## Crystals of space group Pnma that contain oxygen: volume per atom and density

For 12 crystals of space group Pnma that contain oxygen, the volume per atom and density listed here come from calculations with PBEsol, carried out in VASP 6.6.1. One column stands apart: the mean atomic mass is read off the formula, not obtained from the calculations.

```json
[
  {"crystal": "Cs2PO3F", "volume per atom (Å³)": 20.484, "mean atomic mass (u)": 52.0, "density (g/cm³)": 4.2},
  {"crystal": "KTaO3", "volume per atom (Å³)": 15.100, "mean atomic mass (u)": 53.6, "density (g/cm³)": 5.9},
  {"crystal": "InBiO3", "volume per atom (Å³)": 13.664, "mean atomic mass (u)": 74.4, "density (g/cm³)": 9.0},
  {"crystal": "LiNb2O5", "volume per atom (Å³)": 13.349, "mean atomic mass (u)": 34.1, "density (g/cm³)": 4.2},
  {"crystal": "Y2O3", "volume per atom (Å³)": 12.525, "mean atomic mass (u)": 45.2, "density (g/cm³)": 6.0},
  {"crystal": "LiFeSbO4", "volume per atom (Å³)": 11.810, "mean atomic mass (u)": 35.5, "density (g/cm³)": 5.0},
  {"crystal": "MgSO4", "volume per atom (Å³)": 11.372, "mean atomic mass (u)": 20.1, "density (g/cm³)": 2.9},
  {"crystal": "MgHfO3", "volume per atom (Å³)": 11.132, "mean atomic mass (u)": 50.2, "density (g/cm³)": 7.5},
  {"crystal": "ZnSnO3", "volume per atom (Å³)": 11.072, "mean atomic mass (u)": 46.4, "density (g/cm³)": 7.0},
  {"crystal": "Ti2O3", "volume per atom (Å³)": 8.870, "mean atomic mass (u)": 28.7, "density (g/cm³)": 5.4},
  {"crystal": "MnHO2", "volume per atom (Å³)": 8.604, "mean atomic mass (u)": 22.0, "density (g/cm³)": 4.2},
  {"crystal": "GaHO2", "volume per atom (Å³)": 8.151, "mean atomic mass (u)": 25.7, "density (g/cm³)": 5.2}
]
```

Broadly speaking, a larger volume per atom goes hand in hand with a higher mean atomic mass in this table. The comparison between LiNb2O5 and MgHfO3 breaks the pattern. The volume per atom is 13.349 Å³ for LiNb2O5 and 11.132 Å³ for MgHfO3, but the mean atomic mass of LiNb2O5, 34.1 u, is lower than the 50.2 u found for MgHfO3. A second exception involves MgSO4 and Ti2O3: MgSO4 has the larger volume per atom, 11.372 Å³ against 8.870 Å³, yet its mean atomic mass is lower, at 20.1 u compared with 28.7 u for Ti2O3. GaHO2 has the smallest volume per atom in the table (8.151 Å³), and Cs2PO3F the largest (20.484 Å³).